In this exercise we work with 16 films that contain tantalum, whose mean nearest-neighbour distance and density of states near the Fermi level were computed at the PBEsol level in VASP.

| crystal | crystal structure | film | mean nearest-neighbour distance (Å) | DOS within 0.2 eV of the Fermi level (states/eV per atom) |
|---|---|---|---|---|
| HfTa(11-20) | R-3m | 9.1 Å | 2.8397 | 1.31 |
| Hf3Ti2Ta4(100) | – | 7 Å, Ta at the surface | 2.8172 | 1.52 |
| TaNb(100) | P2_1/m | 11.2 Å | 2.7199 | 1.28 |
| Ta2W3Mo(010) | Cmm2 | 6.8 Å | 2.7029 | 0.88 |
| TaW2Mo(010) | – | 9 Å, Ta at the surface | 2.6752 | 0.70 |
| TaNbMo2(110) | Heusler | 4.5 Å | 2.6314 | 1.40 |
| Ta3Ga2(100) | P4/mbm | 6.8 Å | 2.5946 | 0.77 |
| Ta3Ru(110) | P4/mmm | 4.5 Å | 2.5789 | 1.08 |
| Ta2NbW3Si3(010) | – | 9 Å, Nb at the surface | 2.5337 | 0.89 |
| Ta2AlC(11-20) | R-3m | 9.2 Å | 2.2971 | 0.55 |
| TaP4(001) | C2/c | 5.5 Å | 2.2577 | 0.34 |
| TaMoN2(10-10) | – | 8 Å, N at the surface | 2.1280 | 0.46 |
| TaC(001) | rock salt | 8.9 Å | 2.1254 | 0.31 |
| MgTa2ZnN4(110) | – | 9 Å, Zn at the surface | 2.1108 | 0.18 |
| TaN(10-11) | P-62m | 9.7 Å | 2.0434 | 0.36 |
| Ta2NbN3(010) | Imm2 | 9.0 Å | 2.0304 | 0.51 |

At the top of the range stands Hf3Ti2Ta4(100), with a density of states near the Fermi level of 1.52 states/eV per atom. At the bottom stands MgTa2ZnN4(110), with 0.18 states/eV per atom. If the rows are compared pairwise, the one with the higher density of states near the Fermi level usually also has the larger mean nearest-neighbour distance. Against the tendency, Ta3Ru(110) combines a higher density of states near the Fermi level than TaW2Mo(010) (1.08 states/eV per atom against 0.70 states/eV per atom) with a mean nearest-neighbour distance that is smaller (2.5789 Å against 2.6752 Å). Another exception appears with Ta2NbN3(010) and TaP4(001): Ta2NbN3(010) has the higher density of states near the Fermi level (0.51 states/eV per atom against 0.34 states/eV per atom), yet its mean nearest-neighbour distance is smaller than that of TaP4(001) (2.0304 Å against 2.2577 Å). If only the 4 crystals that contain nitrogen are taken, the mean density of states near the Fermi level is 0.38 states/eV per atom. Without them it is 0.92 states/eV per atom.